# Calculated change in volume per atom and substitution energy for sulfur-doped crystals

Values of change in volume per atom and substitution energy for 9 sulfur-doped crystals. They were calculated in VASP with PBEsol.

| crystal | crystal structure | defect | change in volume (%) | substitution energy (eV) |
|---|---|---|---|---|
| In3AsP2 | I-4m2 | S-doped, cell of 30 atoms | 0.4 | 0.028 |
| Ga2SbAs | R3m | S-doped, cell of 28 atoms | 0.5 | 0.212 |
| CaCuP | P6_3/mmc | S-doped, cell of 24 atoms | 0.2 | −0.090 |
| AlN | P6_3/mmc | S-doped, cell of 48 atoms | 3.4 | 5.670 |
| HfN | rock salt | S-doped, cell of 32 atoms | 3.0 | 3.078 |
| K3SbSe4 | R3c | S-doped, cell of 32 atoms | −0.5 | −0.111 |
| Li3TaO4 | C2/c | S-doped, cell of 32 atoms | 6.0 | 3.845 |
| LiF | rock salt | S-doped, cell of 32 atoms | 8.7 | 7.469 |
| In2TeSe | R-3m | S-doped, cell of 28 atoms | −0.8 | 0.081 |

For substitution energy, the top value is 7.469 eV, for S-doped LiF. The bottom value is −0.111 eV, for S-doped K3SbSe4. There is a tendency here. Crystals with a larger change in volume per atom usually have a higher substitution energy. Compare S-doped CaCuP with S-doped In2TeSe. S-doped CaCuP has the larger change in volume per atom (0.2 % against −0.8 %), but its substitution energy is lower (−0.090 eV against 0.081 eV). Defects: neutral. Reference for exchanged atoms: the pure elements.